## Films that contain magnesium, with calculated band gap, surface energy and mean nearest-neighbour distance

For 8 films that contain magnesium, the band gap, surface energy and mean nearest-neighbour distance given here were computed at the r2SCAN level using VASP 6.6.1.

| crystal | crystal structure | film | band gap (eV) | surface energy (J/m²) | mean nearest-neighbour distance (Å) |
|---|---|---|---|---|---|
| Mg2TaN3(010) | C2/m | 4.6 Å | 0.00 | 3.76 | 2.067 |
| MgZnCdO3(100) | P2_1/m | 11.0 Å | 0.00 | 2.02 | 2.087 |
| MgSe(11-20) | wurtzite | 10.5 Å | 3.50 | 0.51 | 2.524 |
| Mg2Cu2SnSb(100) | Pmn2_1 | 8.7 Å | 0.00 | 0.95 | 2.613 |
| MgGaAu2(10-10) | P6_3/mmc | 11.4 Å | 0.00 | 1.29 | 2.639 |
| Mg5Te3Se2(100) | C2/m | 9.2 Å | 2.10 | 0.35 | 2.713 |
| MgCdTe2(11-20) | P3m1 | 6.9 Å | 2.63 | 0.32 | 2.759 |
| SrMgSe2(110) | P4/mmm | 14.8 Å | 1.57 | 0.22 | 2.831 |

- The 3 crystals that contain selenium have a mean band gap of 2.39 eV, compared with 0.53 eV for the others.
- Taken as a whole, the entries with a higher surface energy show a smaller band gap in most cases.
- A case that does not fit is the comparison of MgSe(11-20) (surface energy 0.51 J/m², band gap 3.50 eV) with SrMgSe2(110) (surface energy 0.22 J/m², band gap 1.57 eV), where the higher surface energy is accompanied by a larger band gap.